We look at 14 crystals that contain silicon. Their density of states near the Fermi level and Fermi velocity were calculated with LDA (VWN). The code was FLEUR. Before these calculations, the structures had been relaxed with PBEsol. Note on the mass column: it is taken from the formula, not from the calculations.

| crystal | DOS within 0.2 eV of the Fermi level (states/eV per atom) | mean atomic mass (u) | mean Fermi velocity (×10⁵ m/s) |
|---|---|---|---|
| TaSiC2 (R3m) | 0.39 | 58 | 3.721 |
| PtSi (CsCl type) | 0.34 | 112 | 9.499 |
| TaNiSi (half-Heusler) | 0.73 | 89 | 3.825 |
| TaSiGe (I4mm) | 0.28 | 94 | 7.566 |
| CoRuSi2 (P4/mmm) | 0.42 | 54 | 4.221 |
| Fe3Si (Fm-3m) | 0.98 | 49 | 1.787 |
| PtSi (zinc blende) | 0.40 | 112 | 9.571 |
| WSiGe (I4mm) | 0.17 | 95 | 4.857 |
| CaSi2 (CdI2 type) | 0.20 | 32 | 6.397 |
| Ru3Si (Fm-3m) | 1.49 | 83 | 2.197 |
| HgSiBi2 (P3m1) | 0.52 | 162 | 4.598 |
| ZrAlSiC (P4/mmm) | 0.53 | 40 | 5.601 |
| NiIrSi (half-Heusler) | 0.81 | 93 | 3.609 |
| WSiC2 (P3m1) | 0.27 | 59 | 4.596 |

The highest density of states near the Fermi level in the table belongs to Ru3Si. The lowest belongs to WSiGe. As a rule, a higher Fermi velocity comes with a lower density of states near the Fermi level. The rule is not strict. PtSi (zinc blende) and WSiGe are one exception. The Fermi velocity of PtSi (zinc blende) is higher (9.571 ×10⁵ m/s against 4.857 ×10⁵ m/s). But its density of states near the Fermi level is higher (0.40 states/eV per atom against 0.17 states/eV per atom).